# Crystals of two elements: effective electron mass and Young's modulus

Below are the effective electron mass and Young's modulus of 12 crystals of two elements, each obtained from an r2SCAN+rVV10 calculation in the unnamed code.

| crystal | electron mass (mₑ) | Young's modulus (GPa) |
|---|---|---|
| InSe (P6_3/mmc) | 0.1 | 38 |
| PbS (rock salt) | 0.2 | 84 |
| SnS (Pnma) | 0.3 | 53 |
| InTe (P6_3/mmc) | 0.3 | 33 |
| BAs (zinc blende) | 0.3 | 313 |
| GeS (Pnma) | 0.3 | 55 |
| BP (zinc blende) | 0.3 | 390 |
| BN (R3m) | 0.5 | 248 |
| MoSe2 (P6_3/mmc) | 0.6 | 85 |
| CO2 (rutile) | 0.7 | 14 |
| CO2 (Cmce) | 0.7 | 15 |
| MoO3 (P2_1/m) | 1.1 | 117 |

For BP the Young's modulus is 390 GPa, the highest Young's modulus listed. For CO2 (rutile) it is 14 GPa, the lowest Young's modulus listed. Sorting by the Young's modulus gives no recognizable order in the effective electron mass. Of the listed crystals, 3 contain boron. Their mean Young's modulus is 317 GPa, against 55 GPa for the remainder.